The table below lists 9 crystals that contain iron. For each crystal it gives the volume per atom and degree of spin polarisation near the Fermi level. All values were calculated with WC in SIESTA.

| crystal | volume per atom (Å³) | degree of spin polarisation (%) |
|---|---|---|
| In8CdFe (C222) | 24.490 | 32.4 |
| MnFePd2 (I-4m2) | 13.619 | 49.5 |
| FeNi (P4/mmm) | 10.834 | 42.3 |
| FeCoB2 (Pmc2_1) | 7.725 | 64.5 |
| Fe3CoB4 (Pm) | 7.786 | 72.7 |
| FeCoNiPt (Pmmm) | 12.005 | 47.7 |
| LaFe3Sn2 (P6/mmm) | 18.822 | 19.2 |
| FeNi3 (Cu3Au type) | 10.633 | 58.7 |
| FeCo3 (P4/mmm) | 10.735 | 65.6 |

Which crystal has the highest degree of spin polarisation near the Fermi level? The answer is Fe3CoB4, with 72.7 %. The lowest degree of spin polarisation near the Fermi level is found for LaFe3Sn2, with 19.2 %. There is a tendency in the table. Crystals with a larger volume per atom generally show a lower degree of spin polarisation near the Fermi level. It holds for most crystals, but not necessarily for all. Be careful with this trend. For MnFePd2, the volume per atom is 13.619 Å³ and the degree of spin polarisation near the Fermi level is 49.5 %. For FeNi, the volume per atom is 10.834 Å³ and the degree of spin polarisation near the Fermi level is 42.3 %. Here the larger volume per atom comes with a degree of spin polarisation near the Fermi level that is higher. A similar volume per atom does not mean a similar degree of spin polarisation near the Fermi level. FeNi has 10.834 Å³ and FeCo3 has 10.735 Å³. Yet their degree of spin polarisation near the Fermi level values are 42.3 % and 65.6 %.